Below are the mean nearest-neighbour distance, density and formation energy of 14 crystals that contain copper, obtained from MACE-MPA-0 calculations in MACE.

\begin{tabular}{lrrrr}
\hline
crystal & structure & mean nearest-neighbour distance (Å) & density (g/cm³) & formation energy (eV/atom) \\
\hline
Ti2GaCuS6 & P4/mmm & 2.51 & 3.451 & -0.299 \\
Cu4SiGeS6 & P1 & 2.22 & 4.154 & -0.389 \\
Cu2SeO5 & C2/m & 1.78 & 4.438 & -0.712 \\
CrCuWS4 & P2/m & 2.30 & 5.058 & -0.424 \\
CdCu2SiSe4 & Pmn2\_1 & 2.40 & 5.214 & -0.395 \\
Sr2Cu3O5 & Cmmm & 2.07 & 5.448 & -1.622 \\
GaInCu2O4 & P2/m & 1.92 & 6.045 & -1.347 \\
SrLaCuO4 & Cmcm & 2.13 & 6.241 & -2.381 \\
NiCuTeSe & R3m & 2.55 & 7.552 & -0.092 \\
InCu2 & I4/mmm & 2.64 & 8.741 & 0.044 \\
Co3Cu2Ag2Rh & P1 & 2.52 & 9.566 & 0.254 \\
Ni3Cu2PdSn2 & Pn-3m & 2.63 & 9.584 & -0.175 \\
MnCoCuPb & F-43m & 2.70 & 10.537 & 0.311 \\
Al3CuPt4 & P3m1 & 2.55 & 12.919 & -0.596 \\
\hline
\end{tabular}

- The lowest density, 3.451 g/cm³, belongs to Ti2GaCuS6, and the highest, 12.919 g/cm³, to Al3CuPt4.
- Ordered by density, the crystals fall roughly into the same order of mean nearest-neighbour distance.
- Compared with Ti2GaCuS6, GaInCu2O4 has a higher density (6.045 g/cm³ against 3.451 g/cm³) but a smaller mean nearest-neighbour distance (1.92 Å against 2.51 Å), contrary to the trend.